The table lists the formation energy and volume per atom of 15 crystals that contain barium, calculated with HSE06 in VASP 6.6.1. The column for mean atomic mass comes from the formula, not from the calculations.

| crystal | structure | formation energy (eV/atom) | mean atomic mass (u) | volume per atom (Å³) |
|---|---|---|---|---|
| Ba2ZrSnO6 | Fm-3m | -2.91 | 58.06 | 14.4 |
| Ba2BiSbO6 | R-3 | -2.10 | 70.14 | 15.6 |
| BaTiSe3 | cubic perovskite | -1.59 | 84.42 | 25.4 |
| BaNiO2 | Cmcm | -2.08 | 57.01 | 15.7 |
| BaZnO2 | R-3m | -2.01 | 58.68 | 22.3 |
| BaSr3Ni4O8 | Imm2 | -2.07 | 47.68 | 14.5 |
| Ba2ScTaO6 | Fm-3m | -3.36 | 59.66 | 13.9 |
| Ba2LaTaO6 | C2/m | -3.24 | 69.05 | 16.1 |
| BaSrScNbO6 | R3 | -3.29 | 45.88 | 13.5 |
| BaLi2O2 | I4_1/amd | -2.02 | 36.64 | 15.7 |
| Ba2BiPO6 | Fm-3m | -2.20 | 61.06 | 13.4 |
| BaBiO3 | R-3 | -1.84 | 78.86 | 16.4 |
| BaCu2O2 | I4_1/amd | -1.46 | 59.28 | 16.7 |
| BaTiS3 | cubic perovskite | -1.77 | 56.28 | 22.0 |
| Ba2ZrO4 | I4/mmm | -3.25 | 61.41 | 16.8 |

Crystals with a larger volume per atom mostly have a higher formation energy as well. Ba2ZrO4 and BaSr3Ni4O8 go against this tendency. Ba2ZrO4 has the larger volume per atom (16.8 Å³ against 14.5 Å³), yet its formation energy is lower: -3.25 eV/atom against -2.07 eV/atom. With a volume per atom of 16.7 Å³ for BaCu2O2 and 16.8 Å³ for Ba2ZrO4, the two are close, yet their formation energies differ: -1.46 eV/atom against -3.25 eV/atom. Of all entries, BaTiSe3 has the largest volume per atom (25.4 Å³) and Ba2BiPO6 the smallest volume per atom (13.4 Å³).